Calculations with r2SCAN in VASP gave the band gap on the k-point mesh and net spin moment per atom shown here for 8 crystals of space group F-43m that contain fluorine. Structures: relaxed with PBE+U prior to the calculations reported here. Zero stands for any gap under 0.1 eV. The mean atomic mass is not a calculated result. It follows from the chemical formula.

| crystal | gap on the k-point mesh (eV) | mean atomic mass (u) | net moment per atom (μB) |
|---|---|---|---|
| MnCu4F7 | 0.0 | 36.8 | 0.333 |
| NiCu4F7 | 0.0 | 37.2 | 0.250 |
| Tl4NiF7 | 0.0 | 84.1 | 0.083 |
| FeCu4F7 | 0.6 | 36.9 | 0.000 |
| FeAg4F7 | 1.3 | 51.7 | 0.000 |
| Li4FeF7 | 2.9 | 18.0 | 0.000 |
| Na4FeF7 | 3.0 | 23.4 | 0.417 |
| Na4CrF7 | 3.1 | 23.1 | 0.250 |

- Crystals with a larger band gap on the k-point mesh tend to have a lower mean atomic mass.
- An exception is FeAg4F7: its band gap on the k-point mesh is larger than that of MnCu4F7 (1.3 eV against 0.0 eV), but its mean atomic mass is higher (51.7 u against 36.8 u).
- For the 3 entries that contain copper, the mean band gap on the k-point mesh is 0.2 eV, compared with 2.1 eV for all other entries.